### Minimum direct gaps for a set of crystals that contain zirconium

This table contains minimum direct gaps of 15 crystals that contain zirconium. The values come from PBEsol calculations run in Quantum ESPRESSO 7.5. The geometries were taken from a previous relaxation with r2SCAN. The mean atomic mass follows directly from the composition and is not a calculation result.

```json
[
  {"crystal": "ZrSnPb2O6 (Pmm2)", "mean atomic mass (u)": 72, "minimum direct gap (eV)": 2.7},
  {"crystal": "ZrSnPb2O6 (Fm-3m)", "mean atomic mass (u)": 72, "minimum direct gap (eV)": 2.5},
  {"crystal": "PbZrO3 (P4mm)", "mean atomic mass (u)": 69, "minimum direct gap (eV)": 2.6},
  {"crystal": "ZrTiPb2O6 (Fm-3m)", "mean atomic mass (u)": 65, "minimum direct gap (eV)": 2.4},
  {"crystal": "ZrHfSn2S8 (C2/m)", "mean atomic mass (u)": 64, "minimum direct gap (eV)": 0.3},
  {"crystal": "BaSrZrHfO6 (F-43m)", "mean atomic mass (u)": 59, "minimum direct gap (eV)": 3.4},
  {"crystal": "Zr3HfS8 (C222)", "mean atomic mass (u)": 59, "minimum direct gap (eV)": 0.3},
  {"crystal": "Sr2ZrHfO6 (P2_1/c)", "mean atomic mass (u)": 54, "minimum direct gap (eV)": 3.9},
  {"crystal": "KZr2BiO6 (Fm-3m)", "mean atomic mass (u)": 53, "minimum direct gap (eV)": 0.9},
  {"crystal": "ZrHf2TiO8 (P2)", "mean atomic mass (u)": 52, "minimum direct gap (eV)": 3.0},
  {"crystal": "Zr3HfO8 (C222)", "mean atomic mass (u)": 48, "minimum direct gap (eV)": 4.0},
  {"crystal": "Zr3N2O3 (Cmc2_1)", "mean atomic mass (u)": 44, "minimum direct gap (eV)": 2.8},
  {"crystal": "ZrO2 (C2/m)", "mean atomic mass (u)": 41, "minimum direct gap (eV)": 4.6},
  {"crystal": "Zr3GeO8 (Pmmm)", "mean atomic mass (u)": 40, "minimum direct gap (eV)": 1.4},
  {"crystal": "ZrSiC2 (P3m1)", "mean atomic mass (u)": 36, "minimum direct gap (eV)": 0.8}
]
```

With almost equal mean atomic mass values, 65 u for ZrTiPb2O6 and 64 u for ZrHfSn2S8, the two differ clearly in minimum direct gap: 2.4 eV against 0.3 eV. Within this set, minimum direct gap does not follow mean atomic mass in any clear way. Of the crystals listed, 12 contain oxygen. Their mean minimum direct gap is 2.9 eV, against 0.5 eV for the others. The results do not address whether each crystal can be made. Not all of them have been made, and some exist only on paper.